With PET-MAD-S 1.6 in UPET, the bulk modulus, maximum zone-centre phonon frequency without LO shift, minimum optical phonon frequency and mean nearest-neighbour distance were calculated for 14 crystals that contain phosphorus, and the table collects the results.

| crystal | bulk modulus (GPa) | max. phonon at Γ, no LO shift (cm⁻¹) | min. optical phonon at Γ (cm⁻¹) | mean nearest-neighbour distance (Å) |
|---|---|---|---|---|
| AlGa3P2N2 (Cmm2) | 118.5 | 559.0 | 131.74 | 2.07 |
| Al2In4PN5 (P3m1) | 132.9 | 783.1 | 45.87 | 2.08 |
| Al2B3As2P3 (Imm2) | 109.1 | 712.0 | 92.79 | 2.11 |
| CuGePF (P4/mmm) | 89.3 | 437.4 | -199.87 | 2.20 |
| In3AsPN (Imm2) | 78.7 | 418.2 | 51.63 | 2.40 |
| Al4As3P (Pmm2) | 70.4 | 412.2 | 89.51 | 2.42 |
| Ga2InAsP2 (I-4m2) | 67.3 | 344.1 | 73.96 | 2.43 |
| Hf2ZnGeP4 (I-4) | 64.0 | 362.3 | 65.74 | 2.43 |
| Mo2SiP (P-6m2) | 197.2 | 455.7 | 193.34 | 2.46 |
| Al5Sb2As2P (R3m) | 61.4 | 422.9 | 42.61 | 2.48 |
| Zn2Pb2As3P (R3m) | 54.0 | 293.4 | 29.42 | 2.52 |
| LiPbP (P4_2/mmc) | 38.3 | 590.2 | -141.16 | 2.55 |
| Hg2PBr (R3m) | 32.6 | 301.3 | 17.02 | 2.57 |
| Cd2PbP2 (P-4m2) | 60.7 | 220.5 | 46.91 | 2.78 |

In the table, the highest bulk modulus belongs to Mo2SiP (197.2 GPa) and the lowest bulk modulus to Hg2PBr (32.6 GPa). The mean nearest-neighbour distance and the bulk modulus tend to move in opposite directions across the table. An exception is Mo2SiP: its mean nearest-neighbour distance is larger than that of CuGePF (2.46 Å against 2.20 Å), yet its bulk modulus is higher (197.2 GPa against 89.3 GPa). For the 3 crystals that contain lead, the bulk modulus averages 51.0 GPa. The remaining crystals average 92.9 GPa. The mean nearest-neighbour distance hardly separates Mo2SiP from Al5Sb2As2P, at 2.46 Å and 2.48 Å, while the bulk modulus does, at 197.2 GPa and 61.4 GPa. The table reports imaginary frequencies with a negative sign. Any such mode means that the structure, as given, is not stable.